## Calculated work function and mean nearest-neighbour distance of films with (001) faces that contain sulfur

Listed below are 9 films with (001) faces that contain sulfur and their work function and mean nearest-neighbour distance, each computed in VASP with PBEsol.

| crystal | crystal structure | film | work function (eV) | mean nearest-neighbour distance (Å) |
|---|---|---|---|---|
| Ni3S2O(001) | – | 14 Å, O at the surface | 5.50 | 2.089 |
| NiS(001) | – | 14 Å, S at the surface | 5.25 | 2.201 |
| CuAsS(001) | Pnma | 10.7 Å | 4.87 | 2.217 |
| PdSeS(001) | P2_1/c | 8.7 Å | 4.82 | 2.267 |
| Mn3Fe2S5(001) | – | 12 Å, Fe at the surface | 4.55 | 2.360 |
| MnS(001) | rock salt | 12.4 Å | 4.04 | 2.437 |
| EuPb2S3(001) | – | 9 Å, Pb at the surface | 3.27 | 2.850 |
| LuS(001) | rock salt | 5.3 Å | 2.72 | 2.653 |
| Y2ScS3(001) | – | 8 Å, Y at the surface | 2.50 | 2.565 |

The work functions range from 2.50 eV for Y2ScS3(001) to 5.50 eV for Ni3S2O(001). When the crystals are compared in pairs, the one with the larger work function usually has the smaller mean nearest-neighbour distance. Compare EuPb2S3(001) and Y2ScS3(001): the work function is larger for EuPb2S3(001) (3.27 eV against 2.50 eV), whereas the mean nearest-neighbour distance of EuPb2S3(001) is larger (2.850 Å against 2.565 Å). This does not follow the tendency.